The table below lists the mean nearest-neighbour distance, net spin moment per atom and formation energy of 10 crystals that contain ruthenium, calculated with r2SCAN in VASP 6.6.1.

```
crystal            mean nearest-neighbour distance (Å)  net moment per atom (μB)  formation energy (eV/atom)
GdRu2Ge2 (I4/mmm)                               2.5911                     1.437                       −0.69
TiV2RuO6 (R3)                                   1.9728                     0.400                       −2.45
NaLaRu2O6 (Imm2)                                2.0564                     0.400                       −1.98
RuPbO3 (I4/mcm)                                 2.1131                     0.384                       −1.17
CuRu2Sn (Heusler)                               2.6736                     0.361                        0.14
Ba3Ru2O7 (I4/mmm)                               2.1960                     0.358                       −2.24
RuGe2 (I4/mmm)                                  2.6547                     0.254                        0.11
CoRu4Mo3 (C2)                                   2.4642                     0.192                        0.14
IrRu2MoO8 (Pm)                                  1.9432                     0.089                       −1.39
HfTiTaRuO8 (P-1)                                1.9815                     0.083                       −2.89
```

Separating the 6 crystals that contain oxygen from the others gives mean values of the formation energy of −2.02 eV/atom and −0.07 eV/atom, respectively. Crystals with a higher formation energy tend to have a larger mean nearest-neighbour distance as well. Not all crystals follow this pattern. The formation energy is higher for IrRu2MoO8 (−1.39 eV/atom) than for Ba3Ru2O7 (−2.24 eV/atom), whereas the mean nearest-neighbour distance of IrRu2MoO8 (1.9432 Å) is smaller than that of Ba3Ru2O7 (2.1960 Å).